# Table of minimum optical phonon frequency, transverse speed of sound and elastic constant C12 for crystals of space group P-4m2 that contain phosphorus

For 17 crystals of space group P-4m2 that contain phosphorus, the table gives the minimum optical phonon frequency, transverse speed of sound and elastic constant C12 as calculated with PBEsol in VASP.

```
crystal     min. optical phonon at Γ (cm⁻¹)  transverse speed of sound (km/s)  C12 (GPa)
B2AsP                                 245.3                               5.8         26
B2SbP                                 200.4                               4.7         24
ZrTiCo2P2                             166.8                               4.0        123
Al2Ga3InP6                             59.5                               3.5         32
Ga3CuP2S2                              68.9                               3.2         35
Al3CuP2Se2                             57.5                               3.1         38
AlIn3P4                                57.8                               2.9         33
Al3CuP2Te2                             52.7                               2.8         36
Ga3CuP2Se2                             53.6                               2.8         34
GaIn3P4                                57.4                               2.8         31
AlIn5P6                                47.9                               2.8         32
AlInSbP                                46.3                               2.6         27
In3CuP2Te2                             42.3                               2.1         31
In2SbP                                 43.3                               2.1         26
ScAlP2                                 91.7                               2.0         40
In3AgP2Te2                             26.1                               1.9         32
In3AuP2Te2                             16.8                               1.8         37
```

Where the transverse speed of sound is higher, the minimum optical phonon frequency is usually higher too. One exception is Al3CuP2Te2 compared with ScAlP2: a higher transverse speed of sound (2.8 km/s against 2.0 km/s), but a lower minimum optical phonon frequency (52.7 cm⁻¹ against 91.7 cm⁻¹). Crystals that contain indium (9 in the table) average 44.2 cm⁻¹ in minimum optical phonon frequency, the rest 117.1 cm⁻¹.